Crystals of three elements and their Debye temperature and Young's modulus

The table below covers 10 crystals of three elements. The Debye temperature and Young's modulus in it were calculated with PBEsol, using VASP 6.6.1.

| crystal | elastic Debye temperature (K) | Young's modulus (GPa) |
|---|---|---|
| TlBiO3 (cubic perovskite) | 318 | 145 |
| Au4PbBi (F-43m) | 148 | 65 |
| GaIn5Sb6 (P3m1) | 196 | 53 |
| K3BrO (Pm-3m) | 256 | 35 |
| YSc4N5 (C2/m) | 818 | 368 |
| ZrNF (half-Heusler) | 514 | 195 |
| Sc3Au2Rh (P-3m1) | 249 | 100 |
| Cs2TeI6 (Fm-3m) | 104 | 15 |
| TaNbN2 (Pc) | 703 | 626 |
| Li4PH (I4_1/a) | 471 | 36 |

So Young's modulus and Debye temperature tend to rise together, and a higher Young's modulus generally means a higher Debye temperature. Against the trend, Au4PbBi has a higher Young's modulus than K3BrO, 65 GPa against 35 GPa, and a Debye temperature that is lower, 148 K against 256 K.

The Debye temperature spans from 104 K for Cs2TeI6 up to 818 K for YSc4N5. Take the 3 crystals that contain nitrogen. Their mean Debye temperature is 678 K. For the remaining crystals it's 249 K.